**Calculated mean nearest-neighbour distances of crystals that contain silicon**

The table lists the mean nearest-neighbour distances of 19 crystals that contain silicon, calculated with PBE in CP2K 2026.2. The mean atomic mass was obtained from the formula of each crystal, not calculated.

```json
[
  {"crystal": "SiO2", "structure": "C2/c", "mean nearest-neighbour distance (Å)": 1.6243, "mean atomic mass (u)": 20.03},
  {"crystal": "Si2SnO6", "structure": "C2", "mean nearest-neighbour distance (Å)": 1.6692, "mean atomic mass (u)": 30.10},
  {"crystal": "Li2Al2SiGe3O12", "structure": "P1", "mean nearest-neighbour distance (Å)": 1.7692, "mean atomic mass (u)": 25.29},
  {"crystal": "HfSiO4", "structure": "P-4m2", "mean nearest-neighbour distance (Å)": 1.8755, "mean atomic mass (u)": 45.10},
  {"crystal": "SnSiO4", "structure": "Pmn2_1", "mean nearest-neighbour distance (Å)": 1.8756, "mean atomic mass (u)": 35.13},
  {"crystal": "Si5C3", "structure": "P3m1", "mean nearest-neighbour distance (Å)": 1.8908, "mean atomic mass (u)": 22.06},
  {"crystal": "Si4PbC5", "structure": "I-4", "mean nearest-neighbour distance (Å)": 1.9299, "mean atomic mass (u)": 37.96},
  {"crystal": "NbSi3C4", "structure": "P3m1", "mean nearest-neighbour distance (Å)": 1.9326, "mean atomic mass (u)": 28.15},
  {"crystal": "Si4Ge2SnC", "structure": "Cm", "mean nearest-neighbour distance (Å)": 2.2239, "mean atomic mass (u)": 48.54},
  {"crystal": "Si4GeSnP8", "structure": "Pm", "mean nearest-neighbour distance (Å)": 2.2964, "mean atomic mass (u)": 39.39},
  {"crystal": "InSi2N", "structure": "P6_3/mmc", "mean nearest-neighbour distance (Å)": 2.3513, "mean atomic mass (u)": 46.25},
  {"crystal": "Si2Ge", "structure": "Imm2", "mean nearest-neighbour distance (Å)": 2.3858, "mean atomic mass (u)": 42.93},
  {"crystal": "SiGe", "structure": "Imm2", "mean nearest-neighbour distance (Å)": 2.3991, "mean atomic mass (u)": 50.36},
  {"crystal": "SiGe", "structure": "Cm", "mean nearest-neighbour distance (Å)": 2.4003, "mean atomic mass (u)": 50.36},
  {"crystal": "TiNiMo2Si4", "structure": "Pm", "mean nearest-neighbour distance (Å)": 2.4295, "mean atomic mass (u)": 51.35},
  {"crystal": "Zr4Ti3TaSi8", "structure": "Pm", "mean nearest-neighbour distance (Å)": 2.5487, "mean atomic mass (u)": 57.13},
  {"crystal": "Ta3Nb3Si4", "structure": "Amm2", "mean nearest-neighbour distance (Å)": 2.5487, "mean atomic mass (u)": 93.39},
  {"crystal": "TiSi", "structure": "Cmmm", "mean nearest-neighbour distance (Å)": 2.6409, "mean atomic mass (u)": 37.98},
  {"crystal": "Zr2HfTaSi4", "structure": "Pmm2", "mean nearest-neighbour distance (Å)": 2.6818, "mean atomic mass (u)": 81.78}
]
```

In most cases, the higher the mean atomic mass, the larger the mean nearest-neighbour distance. The trend does not hold for Si4Ge2SnC and TiSi, among others: Si4Ge2SnC has the higher mean atomic mass of the two (48.54 u against 37.98 u) but a smaller mean nearest-neighbour distance (2.2239 Å against 2.6409 Å). Si4PbC5 and TiSi have nearly the same mean atomic mass, 37.96 u and 37.98 u, but their mean nearest-neighbour distance differs clearly, 1.9299 Å against 2.6409 Å. Zr2HfTaSi4 has the largest mean nearest-neighbour distance (2.6818 Å) and SiO2 the smallest mean nearest-neighbour distance (1.6243 Å).